The table covers 11 point defects in crystals that contain molybdenum. Its columns give the density of states near the Fermi level and defect formation energy, as calculated with PBEsol in VASP.

```
crystal      crystal structure                                                      defect  DOS within 0.4 eV of the Fermi level (states/eV per atom)  defect formation energy (eV)
Ti2NiMo                Heusler                         Ti-on-Ni antisite, cell of 32 atoms                                                       0.77                          1.25
Ir3Mo               Cu3Au type                            O interstitial, cell of 33 atoms                                                       0.74                          2.06
NbMo2                CdI2 type                                Mo vacancy, cell of 26 atoms                                                       0.71                          3.71
Al4Ir2Ru2Mo               P3m1  Al vacancy (next to 1 Ir, 3 Mo and 6 Ru), cell of 35 atoms                                                       0.62                         -0.47
TaW2MoN4                  P3m1                                Ta vacancy, cell of 31 atoms                                                       0.49                          0.80
TiMoN2                    P3m1                  Mo vacancy (site 1 of 2), cell of 31 atoms                                                       0.46                          2.42
Nb3MoN4                  P-6m2                  N vacancy (next to 6 Nb), cell of 31 atoms                                                       0.43                          3.11
TiMo7N8                   P3m1                   N vacancy (site 3 of 4), cell of 31 atoms                                                       0.43                          1.99
MoAsP                       Cm                           Mo interstitial, cell of 37 atoms                                                       0.38                          3.08
CrMoCN                   P-6m2                           C-on-N antisite, cell of 32 atoms                                                       0.37                          1.11
NbMoGe4                 Pmc2_1                           Nb interstitial, cell of 25 atoms                                                       0.28                          3.65
```

In this table, the defect formation energy and the density of states near the Fermi level show no clear relation. The Ti-on-Ni antisite in Ti2NiMo has the highest density of states near the Fermi level in the table (0.77 states/eV per atom). The lowest belongs to the Nb interstitial in NbMoGe4 (0.28 states/eV per atom).

The defects are neutral. Their energies are for atoms exchanged with the pure elements.